## Table of maximum atomic spin moment and distance to the site's neighbours for molybdenum-doped crystals

VASP calculations with PBE gave the maximum atomic spin moment and distance to the site's neighbours of the 6 molybdenum-doped crystals tabulated below.

```
crystal     crystal structure                      defect  max. spin moment of an atom (μB)  mean distance to neighbours (Å)
Li2TaNbO6                  R3  Mo-doped, cell of 40 atoms                               0.7                            1.981
VFeO4                    Cmcm  Mo-doped, cell of 36 atoms                               3.9                            1.783
LiRhF6                    R-3  Mo-doped, cell of 32 atoms                               1.0                            1.851
KNbF6                P4_2/mcm  Mo-doped, cell of 32 atoms                               0.8                            1.907
Ba3SrNb2O9              P-3m1  Mo-doped, cell of 30 atoms                               0.7                            1.890
Fe3Re                P6_3/mmc  Mo-doped, cell of 24 atoms                               0.1                            2.546
```

A larger distance to the site's neighbours tends to go with a smaller maximum atomic spin moment. Mo-doped KNbF6 is an exception: its distance to the site's neighbours is larger than that of Mo-doped Ba3SrNb2O9 (1.907 Å against 1.890 Å), yet its maximum atomic spin moment is larger (0.8 μB against 0.7 μB).